For 6 crystals with the antifluorite structure that contain lead, the lattice parameter a, density and formation energy were calculated with r2SCAN, using VASP 6.6.1, and are collected in the table that follows.

```
crystal  a (Å)  density (g/cm³)  formation energy (eV/atom)
Ag2Pb     6.65              9.6                        0.29
Mg2Pb     6.82              5.3                       -0.18
Al2Pb     6.85              5.4                        0.53
Cd2Pb     7.03              8.2                        0.12
In2Pb     7.33              7.4                        0.09
Ca2Pb     7.60              4.4                       -0.70
```

The density is highest for Ag2Pb, which reaches 9.6 g/cm³, and lowest for Ca2Pb, which has 4.4 g/cm³. In most cases, the crystals whose formation energy is higher are also those whose density is higher. Consider, as a counterexample, Al2Pb and Cd2Pb. The formation energy is 0.53 eV/atom for Al2Pb and 0.12 eV/atom for Cd2Pb, whereas the density is 5.4 g/cm³ and 8.2 g/cm³, so the density of Al2Pb is lower despite its higher formation energy.